### Computed elastic constant C33, elastic constant C44 and elastic constant C11 in crystals of space group P-6m2

We calculated the elastic constant C33, elastic constant C44 and elastic constant C11 of 16 crystals of space group P-6m2 with SevenNet-l3i5 in SevenNet and give the results in the table.

```
crystal	C33 (GPa)	C44 (GPa)	C11 (GPa)
PdIrRe6	584.1	74.47	491
TaCo6W	453.5	60.57	403
Ni5Pd	369.5	58.86	316
Ni5CuRu	307.8	46.75	293
FeCo4Ni3	388.8	65.47	290
AlNi4Si	294.5	28.39	283
TiCo6SiGe5	371.1	57.66	252
TaNbPC	582.4	43.08	249
Cu6PtRh	272.6	38.54	232
ZnCr4GeC2	253.2	38.22	223
Sc2AlBiO6	193.8	50.78	169
Zr6BiSb	161.1	11.27	131
Ti6BiSb	166.8	5.92	128
CdAgN	198.4	11.70	94
AgAu2Sb	130.9	7.79	93
Ca3TiAs2C	115.2	27.59	76
```

The elastic constant C44 ranges from 5.92 GPa for Ti6BiSb up to 74.47 GPa for PdIrRe6. Sorting by elastic constant C11 roughly sorts by elastic constant C44 as well, in the same direction. AlNi4Si and Sc2AlBiO6 go the other way. Although the elastic constant C11 of AlNi4Si is higher (283 GPa versus 169 GPa), its elastic constant C44 of 28.39 GPa is lower than the 50.78 GPa found for Sc2AlBiO6. The tendency also breaks for Ti6BiSb and Ca3TiAs2C. The elastic constant C11 is higher for Ti6BiSb (128 GPa) than for Ca3TiAs2C (76 GPa), yet the elastic constant C44 is lower for Ti6BiSb (5.92 GPa) than for Ca3TiAs2C (27.59 GPa).